Shortest interatomic distance and density across a set of crystals that contain chromium

The table below gives the shortest interatomic distance and density of 7 crystals that contain chromium, calculated with PBEsol in the unnamed code. The mean atomic mass follows from the formula of each crystal and was not calculated.

| crystal | structure | shortest distance (Å) | mean atomic mass (u) | density (g/cm³) |
|---|---|---|---|---|
| CrSe | CsCl type | 2.781 | 65.5 | 6.57 |
| CsCr3Sb5 | P6/mmm | 2.665 | 99.7 | 6.32 |
| CrGe | rock salt | 2.467 | 62.3 | 6.89 |
| Cr2C | P4/nmm | 2.032 | 38.7 | 7.23 |
| CrN | Pmmn | 2.019 | 33.0 | 6.55 |
| Cr2N | P-31m | 1.895 | 39.3 | 6.99 |
| CrO2 | rutile | 1.884 | 28.0 | 5.01 |

On the whole, mean atomic mass and shortest interatomic distance move in the same direction here. Crystals with a higher mean atomic mass mostly show a larger shortest interatomic distance. A counterexample is CsCr3Sb5, which has a higher mean atomic mass than CrSe (99.7 u against 65.5 u) and still a shortest interatomic distance that is smaller (2.665 Å against 2.781 Å). If we sort the table by shortest interatomic distance, CrSe comes out on top with 2.781 Å and CrO2 at the bottom with 1.884 Å.